**Calculated mean nearest-neighbour distance, maximum zone-centre phonon frequency without LO shift and density of crystals of space group P4/mmm**

The following table gives calculated values for the mean nearest-neighbour distance, maximum zone-centre phonon frequency without LO shift and density of 6 crystals of space group P4/mmm. The calculations were carried out in UPET with PET-OMat-S. The mean atomic mass is included for comparison. It is fixed by the formula and is not a computed result.

```
crystal,mean nearest-neighbour distance (Å),"max. phonon at Γ, no LO shift (cm⁻¹)",mean atomic mass (u),density (g/cm³)
CsYCr2O6,2.09,556.2,42.18,5.81
La2TiRuO6,2.11,754.1,52.28,6.95
La2AlBiO6,2.14,773.1,60.98,6.99
Ta3Si5,2.75,349.3,85.41,9.30
TiTaAg2,2.85,205.0,111.14,10.61
Cu2PtRh,2.58,220.7,106.27,13.15
```

Broadly speaking, the maximum zone-centre phonon frequency without LO shift decreases as the mean atomic mass increases in this set, so that a higher mean atomic mass generally means a lower maximum zone-centre phonon frequency without LO shift. Not every crystal fits this picture. For La2AlBiO6 the mean atomic mass is 60.98 u, which is higher than the 42.18 u of CsYCr2O6, but for CsYCr2O6 the maximum zone-centre phonon frequency without LO shift is 556.2 cm⁻¹, and that of La2AlBiO6, 773.1 cm⁻¹, is higher. Among these crystals, the maximum zone-centre phonon frequency without LO shift is highest for La2AlBiO6 and lowest for TiTaAg2, with values of 773.1 cm⁻¹ and 205.0 cm⁻¹ respectively. Of the crystals in the table, 3 contain oxygen. Their mean maximum zone-centre phonon frequency without LO shift is 694.5 cm⁻¹, whereas the remaining crystals have a mean of 258.3 cm⁻¹. These results do not settle whether each crystal can be made in practice. Some of the crystals considered here exist only on paper.